**Mean nearest-neighbour distance and surface energy computed for films with (010) faces**

For 8 films with (010) faces, the table reports the mean nearest-neighbour distance and surface energy, computed at the MACE-MPA-0+D3(BJ) level in MACE.

```json
[
  {"crystal": "Ti2N2O(010)", "crystal structure": "Cmc2_1", "film": "9.0 Å", "mean nearest-neighbour distance (Å)": 1.84, "surface energy (J/m²)": 1.48},
  {"crystal": "Ta2O5(010)", "crystal structure": "Cmmm", "film": "19.7 Å", "mean nearest-neighbour distance (Å)": 1.94, "surface energy (J/m²)": 0.92},
  {"crystal": "Zn2NCl(010)", "crystal structure": "Pna2_1", "film": "3.6 Å", "mean nearest-neighbour distance (Å)": 1.98, "surface energy (J/m²)": 1.08},
  {"crystal": "LaTaO4(010)", "crystal structure": "Cmc2_1", "film": "15.0 Å", "mean nearest-neighbour distance (Å)": 2.03, "surface energy (J/m²)": 0.99},
  {"crystal": "ZrTiPb2O6(010)", "crystal structure": "Amm2", "film": "16.1 Å", "mean nearest-neighbour distance (Å)": 2.05, "surface energy (J/m²)": 0.99},
  {"crystal": "YSc2N3(010)", "crystal structure": "Immm", "film": "4.6 Å", "mean nearest-neighbour distance (Å)": 2.15, "surface energy (J/m²)": 1.41},
  {"crystal": "Ta2As3P(010)", "crystal structure": "Cm", "film": "8.3 Å", "mean nearest-neighbour distance (Å)": 2.53, "surface energy (J/m²)": 2.19},
  {"crystal": "BiSI(010)", "crystal structure": "Pnma", "film": "6.2 Å", "mean nearest-neighbour distance (Å)": 2.72, "surface energy (J/m²)": 0.55}
]
```

Within the present data, the mean nearest-neighbour distance gives little indication of the surface energy. Within the table, the mean nearest-neighbour distance is largest for BiSI(010), at 2.72 Å, and smallest for Ti2N2O(010), at 1.84 Å.